Here are maximum zone-centre phonon frequency without LO shift and minimum optical phonon frequency for 13 crystals that contain oxygen. Every value was calculated with PET-OMat-S, using UPET 0.3.1.

| crystal | structure | max. phonon at Γ, no LO shift (cm⁻¹) | min. optical phonon at Γ (cm⁻¹) |
|---|---|---|---|
| LaYO3 | P3m1 | 479.6 | 111.40 |
| CO2 | P4_12_12 | 1224.6 | 158.28 |
| YAl3O6 | R3 | 719.8 | 151.02 |
| Sr2PtTeO6 | I4/m | 537.5 | -72.78 |
| Pr2TiZnO6 | Fm-3m | 805.0 | -265.19 |
| Hf2TiVO8 | Pm | 975.7 | 21.77 |
| K2TaSbO6 | P4/mmm | 766.7 | 18.50 |
| Sr2TiSnO6 | Fm-3m | 793.6 | -130.29 |
| NbPbO3 | cubic perovskite | 518.5 | 35.54 |
| Li2NbMn3O8 | C2/m | 692.0 | -195.67 |
| Ta3SbO10 | Amm2 | 982.6 | 18.55 |
| Ba2ZrVO6 | P4/mmm | 720.6 | -423.92 |
| BaNbO3 | cubic perovskite | 510.3 | 119.84 |

- CO2 has the highest minimum optical phonon frequency here (158.28 cm⁻¹), and Ba2ZrVO6 the lowest (-423.92 cm⁻¹).
- Maximum zone-centre phonon frequency without LO shift and minimum optical phonon frequency show no clear relation here.
- Similar maximum zone-centre phonon frequency without LO shift doesn't guarantee similar minimum optical phonon frequency. For YAl3O6 and Ba2ZrVO6, the maximum zone-centre phonon frequency without LO shift is 719.8 cm⁻¹ and 720.6 cm⁻¹, while the minimum optical phonon frequency is 151.02 cm⁻¹ and -423.92 cm⁻¹.

In the table above, any negative phonon frequency should be read as an imaginary one. That tells you the structure is not stable as it stands.